Here are 10 crystals that contain carbon. The columns show effective electron mass and effective hole mass. These are calculated values. The method is r2SCAN, and the program is VASP 6.6.1. A separate method was used for the structures. They were relaxed with PBE first. The atomic mass values are not results of the calculations. They follow from the composition in the formula.

```
crystal          electron mass (mₑ)  mean atomic mass (u)  hole mass (mₑ)
SiC (P3m1)                     0.35                  20.0            0.54
SiC (P6_3mc)                   0.35                  20.0            0.59
Al4C3 (R-3m)                   0.35                  20.6            0.73
Si7GeC8 (P3m1)                 0.34                  22.8            0.59
Si7SnC8 (P3m1)                 0.37                  25.7            0.60
Si4SnC5 (P3m1)                 0.33                  29.1            0.59
Si10GeC (Cm)                   0.31                  30.5            0.24
HfSiC2 (P3m1)                  0.64                  57.6            0.93
Ca4SeCI2 (C2/m)                0.52                  63.1            2.07
SnC (P6_3mc)                   0.09                  65.4            0.21
```

Ca4SeCI2 has the largest effective hole mass in the table, at 2.07 mₑ. SnC has the smallest, at 0.21 mₑ. The effective electron mass and the effective hole mass tend to rise together. A larger effective electron mass usually comes with a larger effective hole mass. Some crystals may not follow. An exception is SiC (P3m1) compared with Si7GeC8. Its effective electron mass is larger: 0.35 mₑ versus 0.34 mₑ. Its effective hole mass is smaller: 0.54 mₑ versus 0.59 mₑ.